Listed below are 8 crystals that contain rhodium and their shear modulus, volume per atom, elastic constant C12 and elastic constant C44, each computed in the unnamed plane-wave code with PBEsol.

```
crystal,shear modulus (GPa),volume per atom (Å³),C12 (GPa),C44 (GPa)
In2Rh (P4/mmm),48.16,20.76,39,44.26
Zr3Al3PdRh2 (P-62m),49.16,16.98,103,84.60
Al3Ni2Rh (P-3m1),54.39,12.30,135,45.97
HfAlCoRh (P4mm),63.05,14.25,179,76.42
Nb6CoRh (Pm-3),90.39,16.25,120,67.16
TaAlCoRh (P4mm),104.50,13.38,140,128.85
RhMo3 (Pm-3n),107.07,14.94,170,76.75
Ta6RhIr (Pm-3),124.25,16.70,126,93.05
```

When the crystals are compared in pairs, the one with the higher elastic constant C12 usually has the smaller volume per atom. This does not hold for HfAlCoRh compared with Al3Ni2Rh. With a higher elastic constant C12, 179 GPa versus 135 GPa, HfAlCoRh nonetheless has a larger volume per atom, 14.25 Å³ versus 12.30 Å³. The volumes per atom range from 12.30 Å³ for Al3Ni2Rh to 20.76 Å³ for In2Rh.